## Films that contain aluminium and their mean nearest-neighbour distance, ionisation energy, band gap and electron affinity

The table below lists mean nearest-neighbour distance, ionisation energy, band gap and electron affinity for 9 films that contain aluminium. All values were calculated with r2SCAN in GPAW.

| crystal | crystal structure | film | mean nearest-neighbour distance (Å) | ionisation energy (eV) | band gap (eV) | electron affinity (eV) |
|---|---|---|---|---|---|---|
| AlN(001) | – | 8 Å, Al at the surface | 2.01 | 5.0 | 3.828 | 1.12 |
| Al2PN(11-20) | P3m1 | 3.5 Å | 1.91 | 6.0 | 3.087 | 2.89 |
| AlGa4As5(100) | Imm2 | 4.0 Å | 2.39 | 5.6 | 2.029 | 3.57 |
| AlAs(10-10) | wurtzite | 6.9 Å | 2.40 | 5.7 | 1.946 | 3.71 |
| Ga3AlAs4(11-20) | P3m1 | 8.0 Å | 2.43 | 5.6 | 1.780 | 3.77 |
| Al2GaAs3(010) | Imm2 | 12.1 Å | 2.44 | 5.4 | 1.402 | 4.04 |
| AlIn2As3(100) | I-4m2 | 10.5 Å | 2.54 | 5.2 | 1.088 | 4.11 |
| AlTlAsP(11-20) | P3m1 | 12.3 Å | 2.45 | 5.0 | 0.791 | 4.22 |
| AlGaSbAs(11-20) | P3m1 | 6.3 Å | 2.49 | 5.3 | 0.727 | 4.59 |

Crystals with a larger mean nearest-neighbour distance mostly have a larger electron affinity as well. It is a tendency, not a strict rule. AlN(001) and Al2PN(11-20) go against this. AlN(001) has the larger mean nearest-neighbour distance, 2.01 Å against 1.91 Å. Yet its electron affinity is smaller, 1.12 eV against 2.89 eV. The mean nearest-neighbour distance ranges from 1.91 Å for Al2PN(11-20) to 2.54 Å for AlIn2As3(100).